### The mean nearest-neighbour distance and density of crystals of space group Pmmn

Here we summarize MACE-MPA-0 calculations in MACE of the mean nearest-neighbour distance and density for 13 crystals of space group Pmmn. The column with the mean atomic mass needs no calculation, since it follows from the formula.

```json
[
  {"crystal": "InBO3", "mean atomic mass (u)": 35, "mean nearest-neighbour distance (Å)": 1.50, "density (g/cm³)": 4.98},
  {"crystal": "OsB2", "mean atomic mass (u)": 71, "mean nearest-neighbour distance (Å)": 1.90, "density (g/cm³)": 13.07},
  {"crystal": "ScAlN2", "mean atomic mass (u)": 25, "mean nearest-neighbour distance (Å)": 2.09, "density (g/cm³)": 4.13},
  {"crystal": "Nb3CN2", "mean atomic mass (u)": 53, "mean nearest-neighbour distance (Å)": 2.20, "density (g/cm³)": 7.90},
  {"crystal": "ZrHfN2", "mean atomic mass (u)": 74, "mean nearest-neighbour distance (Å)": 2.27, "density (g/cm³)": 10.35},
  {"crystal": "NiCu", "mean atomic mass (u)": 61, "mean nearest-neighbour distance (Å)": 2.51, "density (g/cm³)": 8.95},
  {"crystal": "NbNi3", "mean atomic mass (u)": 67, "mean nearest-neighbour distance (Å)": 2.54, "density (g/cm³)": 8.96},
  {"crystal": "HfPd4Si", "mean atomic mass (u)": 105, "mean nearest-neighbour distance (Å)": 2.54, "density (g/cm³)": 11.06},
  {"crystal": "Zn2SeS", "mean atomic mass (u)": 60, "mean nearest-neighbour distance (Å)": 2.57, "density (g/cm³)": 5.61},
  {"crystal": "TiTaWMo", "mean atomic mass (u)": 127, "mean nearest-neighbour distance (Å)": 2.71, "density (g/cm³)": 12.81},
  {"crystal": "Cd2SeS", "mean atomic mass (u)": 84, "mean nearest-neighbour distance (Å)": 2.76, "density (g/cm³)": 6.26},
  {"crystal": "NaSbSe2", "mean atomic mass (u)": 76, "mean nearest-neighbour distance (Å)": 2.88, "density (g/cm³)": 4.77},
  {"crystal": "InSb", "mean atomic mass (u)": 118, "mean nearest-neighbour distance (Å)": 3.06, "density (g/cm³)": 6.99}
]
```

If you sort the crystals by mean atomic mass, the mean nearest-neighbour distance mostly increases along with it, though a few crystals break the pattern. One exception is ZrHfN2, with a mean atomic mass of 74 u and a mean nearest-neighbour distance of 2.27 Å, compared with Zn2SeS, with a mean atomic mass of 60 u and a mean nearest-neighbour distance of 2.57 Å. Its mean atomic mass is higher, but its mean nearest-neighbour distance is smaller. A second exception is OsB2 against Nb3CN2: OsB2 has the higher mean atomic mass (71 u against 53 u), yet its mean nearest-neighbour distance of 1.90 Å is smaller than the 2.20 Å of Nb3CN2. The mean nearest-neighbour distance spans from 1.50 Å for InBO3 to 3.06 Å for InSb.